## Computed volume per atom and band gap of crystals that contain selenium

For 10 crystals that contain selenium, the table gives volume per atom and band gap. The values come from PBE calculations run in the unnamed plane-wave code.

| crystal | volume per atom (Å³) | band gap (eV) |
|---|---|---|
| GeSe2O6 (P2_1/c) | 13.96 | 3.189 |
| Sc2SeC (R3m) | 21.34 | 0.766 |
| ZnCdTeSe (R3m) | 29.59 | 0.606 |
| Hf4SeS7 (R3m) | 23.80 | 0.555 |
| MgPb2Te2Se (P-3m1) | 30.66 | 0.476 |
| AlGaCu2Se4 (I-4) | 22.44 | 0.388 |
| Ba4Cu2Se3O3 (Cm) | 24.35 | 0.339 |
| Hf3TiSe8 (Pmm2) | 29.88 | 0.291 |
| Ge2Se6C (C222) | 31.02 | 0.000 |
| In3TlCdAs4Se (R3m) | 30.17 | 0.000 |

On the whole, volume per atom runs against band gap: where the band gap is larger, the volume per atom tends to be smaller. ZnCdTeSe and AlGaCu2Se4 go against this: ZnCdTeSe has the larger band gap of the two (0.606 eV against 0.388 eV), yet its volume per atom is larger, 29.59 Å³ against 22.44 Å³. The tendency also fails for MgPb2Te2Se and Ba4Cu2Se3O3. Although MgPb2Te2Se has the larger band gap of the two (0.476 eV versus 0.339 eV), its volume per atom is larger: 30.66 Å³ against 24.35 Å³.